The table lists the maximum gap near the Fermi level, change in volume per atom and distance to the site's neighbours of 11 point defects in crystals that contain tin. All values were calculated with PBE in VASP 6.6.1.

```
crystal    crystal structure                      defect  max. gap near the Fermi level (eV)  change in volume (%)  mean distance to neighbours (Å)
Cs2SnCl6               Fm-3m  Ba-doped, cell of 36 atoms                               2.658                 −3.52                           3.5294
Ba2SnO4                 Pbam  Ga-doped, cell of 28 atoms                               2.454                  7.72                           2.3692
HfSnO4                Pmn2_1  In-doped, cell of 24 atoms                               2.334                  1.55                           2.1737
Li2ZnSnS4                I-4  Ga-doped, cell of 32 atoms                               2.154                 −1.73                           2.3093
Si4GeSnN8                 Pm   S-doped, cell of 28 atoms                               1.780                  1.83                           2.2082
MgZnSn2O6                 R3  In-doped, cell of 40 atoms                               1.758                  0.15                           2.2065
Mg6ZnSnO8               C2/m                    16.7% Al                               1.318                  1.41                           1.9426
Si4SnC5                I-4m2  Sb-doped, cell of 50 atoms                               1.138                 −0.10                           2.1136
ZnAl6SnN8                 Pm   O-doped, cell of 32 atoms                               1.036                  0.66                           2.0438
ZnCdSnO4                Pmma  Ga-doped, cell of 28 atoms                               0.754                 −1.94                           2.0819
SiGeSn2O8               Cmm2  Sb-doped, cell of 24 atoms                               0.454                  1.65                           2.0925
```

Of all entries, Ba-doped Cs2SnCl6 has the largest maximum gap near the Fermi level (2.658 eV) and Sb-doped SiGeSn2O8 the smallest maximum gap near the Fermi level (0.454 eV). Ordering the crystals by rising distance to the site's neighbours puts them roughly in order of rising maximum gap near the Fermi level too. Sb-doped SiGeSn2O8 and Mg6ZnSnO8 with 16.7% Al run the other way. The distance to the site's neighbours of Sb-doped SiGeSn2O8, at 2.0925 Å, is larger than the 1.9426 Å of Mg6ZnSnO8 with 16.7% Al, yet the maximum gap near the Fermi level of Sb-doped SiGeSn2O8 is smaller, at 0.454 eV against 1.318 eV.